**Gap between filled and empty levels and maximum atomic spin moment of point defects in crystals that contain sodium**

This table covers 15 point defects in crystals that contain sodium. For each, it gives the gap between filled and empty levels and maximum atomic spin moment, calculated with PBE in GPAW. The crystal structures were relaxed with PBEsol beforehand.

| crystal | crystal structure | defect | gap between filled and empty levels (eV) | max. spin moment of an atom (μB) |
|---|---|---|---|---|
| Na2Cd3S4 | P-43m | Pt-doped, cell of 36 atoms | 0.00 | 0.511 |
| NaClO4 | Cmcm | Cl vacancy, cell of 35 atoms | 0.41 | 0.502 |
| NaAl3H6Se2O14 | R-3m | H vacancy, cell of 25 atoms | 0.64 | 0.433 |
| NaScO2 | R-3m | Zn-doped, +4.5% biaxial strain in the (0001) plane, cell of 28 atoms | 0.00 | 0.324 |
| KNaI2 | R-3m | Te-doped, cell of 28 atoms | 0.25 | 0.324 |
| NaI | rock salt | Se-doped, cell of 32 atoms | 0.00 | 0.294 |
| Na3ClO | Pm-3m | 25% P | 0.00 | 0.291 |
| K3Na3B2S6 | P-1 | Sb-doped, cell of 28 atoms | 0.54 | 0.272 |
| Na2PS3 | C2/m | P interstitial, cell of 37 atoms | 0.47 | 0.247 |
| Na3SbSe4 | I-43m | As-doped, cell of 32 atoms | 0.00 | 0.245 |
| KNa4Cl5 | Immm | H interstitial, cell of 31 atoms | 2.09 | 0.226 |
| Na2Zn2S3 | P2_1/c | Pb-doped, cell of 28 atoms | 0.33 | 0.192 |
| NaNO3 | R-3c | Ge-doped, cell of 30 atoms | 0.05 | 0.132 |
| NaLiY2O4 | P2_1 | Na-on-Y antisite (site 2 of 2), cell of 32 atoms | 0.00 | 0.124 |
| NaH | rock salt | Na vacancy, cell of 31 atoms | 0.00 | 0.025 |

No clear trend connects the maximum atomic spin moment with the gap between filled and empty levels in this set. For the 3 crystals that contain potassium, the gap between filled and empty levels averages 0.96 eV. The remaining crystals average 0.16 eV.